# Calculated minimum direct gap and ionisation energy: films that contain lanthanum

Here we have 17 films that contain lanthanum, and for each one the table lists the minimum direct gap and ionisation energy, all calculated with PBE in CP2K. These calculations start from structures relaxed earlier with another method, namely PBEsol.

| crystal | crystal structure | film | minimum direct gap (eV) | ionisation energy (eV) |
|---|---|---|---|---|
| LaB6(111) | Pm-3m | 4.8 Å | 0.2 | 4.1 |
| LaH3(110) | Fm-3m | 11.7 Å | 0.4 | 2.4 |
| La2BiSb(11-20) | R-3m | 4.6 Å | 0.7 | 3.9 |
| LaCuSeO(100) | P4/nmm | 4.0 Å | 1.2 | 4.0 |
| LaAgSO(100) | P4/nmm | 8.1 Å | 1.3 | 4.0 |
| La2SeO2(11-20) | P-3m1 | 6.1 Å | 2.0 | 3.8 |
| La2O3(11-20) | P-3m1 | 5.9 Å | 2.5 | 3.5 |
| LaNbSi2O8(100) | I-4m2 | 10.3 Å | 2.5 | 7.0 |
| LaSbO4(010) | Pbcn | 12.9 Å | 2.6 | 5.1 |
| LaY3O6(010) | Cm | 7.3 Å | 2.8 | 4.0 |
| La2MgTiO6(010) | P2_1/c | 11.1 Å | 3.1 | 5.7 |
| LaYO3(11-20) | P3m1 | 3.8 Å | 3.2 | 4.3 |
| La2ScAlO6(11-20) | R-3 | 8.3 Å | 3.6 | 5.9 |
| LaScO3(001) | Pnma | 11.3 Å | 3.7 | 5.5 |
| KLaC2O6(010) | C2/m | 10.1 Å | 3.9 | 6.1 |
| LaTaO4(001) | P2_1/c | 3.8 Å | 4.2 | 5.8 |
| LaCl3(0001) | P6_3/m | 8.6 Å | 4.6 | 7.1 |

If we look down the minimum direct gap column, LaCl3(0001) has the largest minimum direct gap, 4.6 eV, while LaB6(111) has the smallest minimum direct gap, 0.2 eV. As a rough rule in this table, a higher ionisation energy goes along with a larger minimum direct gap, with some exceptions. Take LaB6(111) and La2O3(11-20), though. The ionisation energy of LaB6(111) is higher, 4.1 eV to 3.5 eV, but its minimum direct gap, at 0.2 eV, is smaller than the 2.5 eV of La2O3(11-20). A further pair goes against the trend. Comparing LaNbSi2O8(100) with LaScO3(001), the ionisation energy is 7.0 eV against 5.5 eV, so LaNbSi2O8(100) has the higher ionisation energy, while its minimum direct gap comes out smaller: 2.5 eV against 3.7 eV. Averaging the minimum direct gap over the 13 crystals that contain oxygen gives 2.8 eV. Over the others it gives 1.5 eV. In ionisation energy, LaNbSi2O8(100) and LaCl3(0001) are almost level, 7.0 eV against 7.1 eV. In minimum direct gap they are clearly apart, 2.5 eV against 4.6 eV.